A table of formation energy and volume per atom for crystals of space group Cm

Below are the formation energy and volume per atom of 9 crystals of space group Cm. Each value comes from a MACE-MPA-0 calculation carried out in MACE.

| crystal | formation energy (eV/atom) | volume per atom (Å³) |
|---|---|---|
| FeCoB | −0.29 | 8.8 |
| HfTi2Nb3CN5 | −1.31 | 10.7 |
| Sc4AlInN6 | −1.41 | 11.2 |
| LaScTa2O8 | −3.33 | 13.9 |
| Al3Ga4P3N4 | −0.57 | 14.7 |
| InBiO3 | −1.51 | 17.1 |
| ZnSn5O6 | −1.38 | 19.4 |
| ZnNiSeS | −0.42 | 19.7 |
| AlInAsP | −0.37 | 24.8 |

Knowing the formation energy of one of these crystals tells us little about its volume per atom. At 24.8 Å³, the volume per atom of AlInAsP is the largest in the table. At the other end stands FeCoB, whose volume per atom of 8.8 Å³ is the smallest. The 3 crystals that contain nitrogen have a mean volume per atom of 12.2 Å³, against 17.3 Å³ for the others.